The table lists band gap and effective electron mass for 8 crystals that contain oxygen, calculated with r2SCAN+rVV10 in VASP 6.6.1. These calculations use structures relaxed earlier with PBE.

| crystal | structure | band gap (eV) | electron mass (mₑ) |
|---|---|---|---|
| YAlO3 | C2/m | 4.563 | 3.040 |
| Ba3ZrHf2O9 | P4/mmm | 3.802 | 0.549 |
| LaScSb2O6 | R3m | 3.665 | 0.726 |
| KHf2BiO6 | Pmm2 | 3.602 | 1.211 |
| Ba2TaBiO6 | C2/m | 2.833 | 0.492 |
| Ba3ZrTi2O9 | Pmm2 | 2.504 | 0.828 |
| Ba3ZrSn2O9 | P4/mmm | 1.827 | 0.260 |
| SiCO4 | P4/nbm | 1.746 | 0.307 |

Sorting by band gap roughly sorts by effective electron mass too: the larger the band gap, the larger the effective electron mass, on the whole. Compare Ba3ZrHf2O9 with KHf2BiO6: the band gap of Ba3ZrHf2O9 is larger at 3.802 eV (against 3.602 eV), but its effective electron mass of 0.549 mₑ is smaller than the 1.211 mₑ of KHf2BiO6. Of all entries, YAlO3 has the largest band gap, 4.563 eV, and SiCO4 the smallest, 1.746 eV.